### Crystals that contain cobalt: elastic constant C12 and formation energy

The table lists the elastic constant C12 and formation energy of 8 crystals that contain cobalt, calculated with PET-OMat-S in UPET 0.3.1.

| crystal | C12 (GPa) | formation energy (eV/atom) |
|---|---|---|
| Mn2GaTlCo4 (R-3m) | 87.7 | 0.05 |
| VCo6Si3Ge3 (P6mm) | 99.7 | -0.32 |
| TaNbGaCo3 (P-6m2) | 111.2 | -0.28 |
| CoRu3Si8 (R-3m) | 132.7 | -0.32 |
| Fe2CoPd (R3m) | 132.8 | 0.09 |
| CoNiSiSn (P4mm) | 148.8 | -0.11 |
| GaCoCu2 (P4mm) | 154.4 | -0.02 |
| MnFe4Co3 (Im-3m) | 156.8 | 0.01 |

We find no clear pattern between the formation energy and the elastic constant C12 in these crystals. If we average over the 3 crystals that contain silicon, we obtain a formation energy of -0.25 eV/atom. The remaining crystals give -0.03 eV/atom. Calculations of this kind do not show whether all of these crystals can be made, and some of them exist only on paper.